Crystals of four elements: effective electron mass and transverse speed of sound

All entries are calculated values: the effective electron mass and transverse speed of sound of 9 crystals of four elements, computed with r2SCAN using GPAW.

```
crystal      structure  electron mass (mₑ)  transverse speed of sound (km/s)
Ga4Ge2SeS          I-4                0.07                               2.8
ZnSiSbAs    I2_12_12_1                0.10                               2.9
Cd3TeSeS          P3m1                0.10                               1.7
NaMg2AlSe4       I-42m                0.23                               2.1
Cs2AgBiBr6       Fm-3m                0.29                               1.4
Cs8TeSeS2         C2/m                0.35                               1.1
Ga2TeSeS            Cc                0.40                               2.1
LiScRhSb         F-43m                0.48                               2.9
Cs2NaYCl6        Fm-3m                1.47                               2.0
```

A comparison of the transverse speed of sound and effective electron mass columns reveals no consistent trend. Among the entries, 3 crystals contain caesium. Their mean transverse speed of sound is 1.5 km/s, against 2.4 km/s for the rest of the table.